## Table of crystals that contain tin: elastic constant C11 and mean nearest-neighbour distance

Below, the elastic constant C11 and mean nearest-neighbour distance of 9 crystals that contain tin are shown. These values were obtained from PET-OMat-S calculations in UPET. The mean atomic mass was not calculated here. It is given by the chemical formula alone.

| crystal | structure | C11 (GPa) | mean nearest-neighbour distance (Å) | mean atomic mass (u) |
|---|---|---|---|---|
| NiCu2AuSn2 | I4mm | 128 | 2.589 | 103.4 |
| Hf3Nb3SnSb | R3 | 172 | 2.798 | 131.8 |
| SiSnC2 | P6_3mc | 319 | 1.967 | 42.7 |
| SnPb3 | Fm-3m | 41 | 3.434 | 185.1 |
| Ge4Sn | I-4m2 | 99 | 2.565 | 81.8 |
| NiAg2Sn | P3m1 | 87 | 2.688 | 98.3 |
| CuAgPdSn | F-43m | 106 | 2.791 | 99.1 |
| AgAu2Sn | P-6m2 | 73 | 2.802 | 155.1 |
| Ge2SnTe2Se | P-3m1 | 78 | 2.972 | 99.7 |

In most cases, a larger mean nearest-neighbour distance goes with a lower elastic constant C11. Exceptions may occur. Hf3Nb3SnSb is an exception. Its mean nearest-neighbour distance is larger than that of Ge4Sn (2.798 Å against 2.565 Å). Yet its elastic constant C11, 172 GPa, is higher than that of Ge4Sn, 99 GPa. Of all entries, the elastic constant C11 of SiSnC2 is highest (319 GPa). That of SnPb3 is lowest (41 GPa). Whether each of these crystals can actually be made is not shown by such calculations. Some are known only on paper.